Calculations with rev-vdW-DF2, run in VASP, provide the net spin moment per atom and lattice parameter a of the 11 crystals of space group P3m1 that contain selenium below.

```
crystal	net moment per atom (μB)	a (Å)
FeWSeS3	0.3	3.222
V3WTe2Se6	0.2	3.374
V2PtSnSe8	0.2	3.647
VPtSe2S2	0.2	3.534
ZrVSe3S	0.2	3.558
HfVSe3S	0.2	3.548
VMoTeSe3	0.1	3.377
VSn3SeS7	0.1	3.622
VW3SeS7	0.1	3.185
Re3WTe6Se2	0.1	3.552
ReMoTeSe3	0.0	3.411
```

Knowing the net spin moment per atom of a crystal here says little about its lattice parameter a.